### Calculated volume per atom, band gap and density of crystals with the cubic perovskite structure

Below are the volume per atom, band gap and density for 8 crystals with the cubic perovskite structure. I obtained every value from MS2 calculations run in VASP.

```
crystal  volume per atom (Å³)  band gap (eV)  density (g/cm³)
CsPbCl3                  36.4           2.22            4.075
CsSnCl3                  34.3           0.84            3.470
CsCdCl3                  29.2           2.24            3.998
CsGeCl3                  29.2           1.00            3.549
SrRuSe3                  24.0           0.00            5.898
PbZrO3                   14.2           2.43            8.078
SrRuO3                   12.3           0.00            6.391
AlInO3                    9.8           0.00            6.414
```

As far as I can see, the density tends to run against the volume per atom: where the volume per atom is larger, the density is usually lower. I note an exception in CsPbCl3 compared with CsGeCl3: its volume per atom is larger (36.4 Å³ versus 29.2 Å³), while its density is higher (4.075 g/cm³ versus 3.549 g/cm³). CsPbCl3 is denser than CsGeCl3 even though it has the larger volume per atom. The reason is that its atoms are heavier on average: 89 u against 62 u. Since density is the mean atomic mass divided by the volume per atom, this accounts for the difference.